Calculated values of volume per atom, bulk modulus and shear modulus are given below for 10 crystals with the rock-salt structure. All calculations used PET-OMat-S and were run in UPET 0.3.1.

| crystal | volume per atom (Å³) | bulk modulus (GPa) | shear modulus (GPa) |
|---|---|---|---|
| NaBr | 27.5 | 20.85 | 11.60 |
| LiCl | 17.0 | 32.09 | 20.50 |
| PbBi | 34.5 | 44.52 | 13.92 |
| LaAs | 29.7 | 62.52 | 36.07 |
| SnO | 16.8 | 99.44 | 32.71 |
| TaP | 16.2 | 180.20 | 72.93 |
| NbP | 16.5 | 183.78 | 78.94 |
| GaN | 9.8 | 208.80 | 131.03 |
| HfN | 11.6 | 254.54 | 135.05 |
| VC | 9.0 | 274.46 | 215.13 |

The largest volume per atom belongs to PbBi (34.5 Å³) and the smallest to VC (9.0 Å³). There is a general tendency for the volume per atom to be smaller where the bulk modulus is higher. This does not hold for every pair. PbBi has the higher bulk modulus (44.52 GPa against 20.85 GPa for NaBr), yet its volume per atom is larger: 34.5 Å³ against 27.5 Å³.